# Degree of spin polarisation near the Fermi level, density of states near the Fermi level and net spin moment per atom of crystals of two elements

This page collects calculated degree of spin polarisation near the Fermi level, density of states near the Fermi level and net spin moment per atom for 13 crystals of two elements. The calculations used r2SCAN in the unnamed code. The geometries come from an earlier relaxation with PBE.

| crystal | degree of spin polarisation (%) | DOS within 0.2 eV of the Fermi level (states/eV per atom) | net moment per atom (μB) |
|---|---|---|---|
| FeO (rock salt) | 99 | 0.63 | 2.0 |
| Cr3Te4 (C2/m) | 98 | 0.29 | 1.4 |
| NiPd (CsCl type) | 78 | 0.95 | 0.6 |
| Ni2Pt (I4/mmm) | 70 | 1.20 | 0.6 |
| NiPt (C2/m) | 70 | 1.04 | 0.6 |
| Co2Cu (I4/mmm) | 62 | 0.76 | 1.2 |
| FeNi (P4/mmm) | 54 | 0.62 | 1.8 |
| Fe5Co (Cmmm) | 52 | 0.53 | 2.5 |
| NiPd5 (P-3m1) | 52 | 0.98 | 0.5 |
| GaFe3 (Cu3Au type) | 36 | 0.42 | 1.8 |
| MnPt3 (Cu3Au type) | 20 | 0.73 | 1.2 |
| CrSb2 (I4/mcm) | 19 | 0.62 | 1.0 |
| MnAs (NiAs type) | 9 | 0.45 | 1.7 |

Of all entries, Ni2Pt has the highest density of states near the Fermi level, 1.20 states/eV per atom. Cr3Te4 has the lowest one, 0.29 states/eV per atom. Crystals with a larger net spin moment per atom mostly have a lower density of states near the Fermi level. An example against the trend: FeO has a net spin moment per atom of 2.0 μB, Cr3Te4 one of 1.4 μB. The density of states near the Fermi level of FeO is 0.63 states/eV per atom, which is higher than 0.29 states/eV per atom for Cr3Te4. Among the entries, 5 contain nickel. Their density of states near the Fermi level averages 0.96 states/eV per atom, while the other crystals average 0.55 states/eV per atom.